Gap between filled and empty levels and maximum shift of a host atom of point defects in crystals that contain oxygen

The table lists the gap between filled and empty levels and maximum shift of a host atom of 7 point defects in crystals that contain oxygen. All values were calculated with PBEsol in VASP.

| crystal | crystal structure | defect | gap between filled and empty levels (eV) | max. shift of a host atom (Å) |
|---|---|---|---|---|
| Ba2TiSnO6 | Fm-3m | Sn-on-Ti antisite, cell of 40 atoms | 2.6 | 0.058 |
| MgSnO3 | R-3 | Mg-on-Sn antisite, cell of 40 atoms | 0.0 | 0.082 |
| SiGeSn2O8 | Cmm2 | Sn vacancy (site 1 of 2), cell of 23 atoms | 0.0 | 0.128 |
| HfSiSn2O8 | Cmm2 | O vacancy (site 1 of 4), cell of 23 atoms | 1.6 | 0.248 |
| Al3GaO6 | Pm | H interstitial, cell of 31 atoms | 0.0 | 0.506 |
| Mg2Al3GaO8 | Cm | O vacancy (site 8 of 8), cell of 27 atoms | 3.0 | 0.610 |
| ZnCdSiO4 | I2_12_12_1 | Cd-on-Si antisite, cell of 28 atoms | 0.0 | 0.692 |

The maximum shift of a host atom ranges from 0.058 Å for the Sn-on-Ti antisite in Ba2TiSnO6 to 0.692 Å for the Cd-on-Si antisite in ZnCdSiO4. In this table, knowing the maximum shift of a host atom does not tell us much about the gap between filled and empty levels. Take the 4 crystals that contain tin. Their maximum shift of a host atom is 0.129 Å on average. The remaining crystals average 0.603 Å.